Calculations with WC in SIESTA yield the ionisation energy and band gap for 9 films that contain sulfur. These values make up the table. Before these calculations, the structures were relaxed with PBEsol.

<table>
<tr><th>crystal</th><th>crystal structure</th><th>film</th><th>ionisation energy (eV)</th><th>band gap (eV)</th></tr>
<tr><td>Rb2K3Bi5S10(11-20)</td><td>–</td><td>10 Å, Rb at the surface</td><td>4.0</td><td>1.2</td></tr>
<tr><td>PbS(001)</td><td>rock salt</td><td>11.8 Å</td><td>4.4</td><td>1.2</td></tr>
<tr><td>AgAuS(100)</td><td>Cmcm</td><td>4.5 Å</td><td>5.1</td><td>2.3</td></tr>
<tr><td>HgS(110)</td><td>zinc blende</td><td>8.4 Å</td><td>5.4</td><td>1.0</td></tr>
<tr><td>CdHgTeS(11-20)</td><td>P3m1</td><td>4.4 Å</td><td>5.5</td><td>2.3</td></tr>
<tr><td>MgCdSeS(11-20)</td><td>R3m</td><td>6.2 Å</td><td>6.0</td><td>2.4</td></tr>
<tr><td>ZnCd3Se3S(010)</td><td>Cm</td><td>4.2 Å</td><td>6.1</td><td>2.6</td></tr>
<tr><td>ZnBe3Se2S2(11-20)</td><td>R3m</td><td>5.4 Å</td><td>6.1</td><td>1.7</td></tr>
<tr><td>Na2SO4(001)</td><td>Fddd</td><td>12.3 Å</td><td>6.8</td><td>5.0</td></tr>
</table>

The ionisation energy is highest for Na2SO4(001) (6.8 eV). It is lowest for Rb2K3Bi5S10(11-20) (4.0 eV). On the whole, the crystals with the higher ionisation energy are also those with the larger band gap. HgS(110) and Rb2K3Bi5S10(11-20) form an exception. The ionisation energy of HgS(110) (5.4 eV) is higher than that of Rb2K3Bi5S10(11-20) (4.0 eV). Even so, the band gap of HgS(110) (1.0 eV) is smaller than that of Rb2K3Bi5S10(11-20) (1.2 eV). A mean ionisation energy of 6.1 eV holds for the 3 crystals that contain selenium. The rest have a mean of 5.2 eV.